Collected here are the elastic constant C13, Young's modulus and elastic constant C11 of 17 crystals of space group P4mm. None of the values is taken from experiment, since each was obtained in a PET-OMat-S calculation with UPET.

<table>
<tr><th>crystal</th><th>C13 (GPa)</th><th>Young's modulus (GPa)</th><th>C11 (GPa)</th></tr>
<tr><td>Cd3CoCu3Ag</td><td>87</td><td>72</td><td>116.58</td></tr>
<tr><td>ZrInFeAu</td><td>76</td><td>88</td><td>132.34</td></tr>
<tr><td>GaCoAgAu</td><td>108</td><td>78</td><td>137.14</td></tr>
<tr><td>Mn3Ru3Sn2</td><td>105</td><td>132</td><td>157.43</td></tr>
<tr><td>PtIrSiGe</td><td>137</td><td>134</td><td>199.29</td></tr>
<tr><td>FeCo3Ni3Pd</td><td>147</td><td>205</td><td>240.28</td></tr>
<tr><td>Al3CoNiRu</td><td>120</td><td>241</td><td>249.48</td></tr>
<tr><td>MnFeNi9Pt</td><td>149</td><td>230</td><td>256.07</td></tr>
<tr><td>TiAlWMo</td><td>137</td><td>204</td><td>267.04</td></tr>
<tr><td>MnFe6PdPt2</td><td>151</td><td>181</td><td>267.93</td></tr>
<tr><td>Al3CoNiIr</td><td>144</td><td>240</td><td>272.44</td></tr>
<tr><td>Ni3PdPt4</td><td>180</td><td>196</td><td>288.09</td></tr>
<tr><td>FeCo2Ni</td><td>131</td><td>207</td><td>315.14</td></tr>
<tr><td>Ru4GeP</td><td>161</td><td>229</td><td>320.91</td></tr>
<tr><td>Hf2TaWN2</td><td>139</td><td>214</td><td>361.36</td></tr>
<tr><td>Ni3Pt2Ru3</td><td>183</td><td>314</td><td>374.98</td></tr>
<tr><td>Hf2CrWN2</td><td>160</td><td>348</td><td>435.39</td></tr>
</table>

As a rule, though not without exceptions, the crystals with a higher elastic constant C11 are also those with a higher elastic constant C13. Not all crystals follow the trend, as FeCo2Ni and FeCo3Ni3Pd show. The elastic constant C11 is higher for FeCo2Ni (315.14 GPa versus 240.28 GPa), but the elastic constant C13 of FeCo2Ni, 131 GPa, is lower than that of FeCo3Ni3Pd, 147 GPa. Another exception is found when Hf2TaWN2 is compared with MnFe6PdPt2. With 361.36 GPa against 267.93 GPa, Hf2TaWN2 has the higher elastic constant C11 of the two, yet its elastic constant C13 is lower, namely 139 GPa as opposed to 151 GPa for MnFe6PdPt2. The elastic constant C13 spans a range from 76 GPa for ZrInFeAu up to 183 GPa for Ni3Pt2Ru3. For the 5 crystals that contain platinum, the mean elastic constant C13 is 160 GPa, and for all other crystals in the table it is 126 GPa.